### Crystals of space group P4/mmm that contain platinum compared by longitudinal speed of sound and Poisson's ratio

The following table gives calculated longitudinal speed of sound and Poisson's ratio for 6 crystals of space group P4/mmm that contain platinum. The calculations used EAM and were carried out in LAMMPS. The mean atomic mass follows from the formula, so it does not depend on the method used.

| crystal | longitudinal speed of sound (km/s) | mean atomic mass (u) | Poisson's ratio |
|---|---|---|---|
| AlNi6Pt | 4.8 | 71.8 | 0.3378 |
| Fe6PdPt | 4.4 | 79.6 | 0.3660 |
| FePt2Mo | 4.1 | 135.5 | 0.3880 |
| CuAgPt2 | 4.3 | 140.4 | 0.3598 |
| CoNiPt4 | 4.3 | 149.7 | 0.3719 |
| AuPt | 3.6 | 196.0 | 0.4030 |

Sorting by longitudinal speed of sound and by Poisson's ratio gives broadly opposite orders, since crystals with a higher longitudinal speed of sound tend to have a lower Poisson's ratio. When Fe6PdPt and CuAgPt2 are compared, the tendency is reversed: Fe6PdPt has the higher longitudinal speed of sound, 4.4 km/s against 4.3 km/s, yet its Poisson's ratio is higher, 0.3660 against 0.3598. The longitudinal speed of sound spans a range from 3.6 km/s for AuPt up to 4.8 km/s for AlNi6Pt.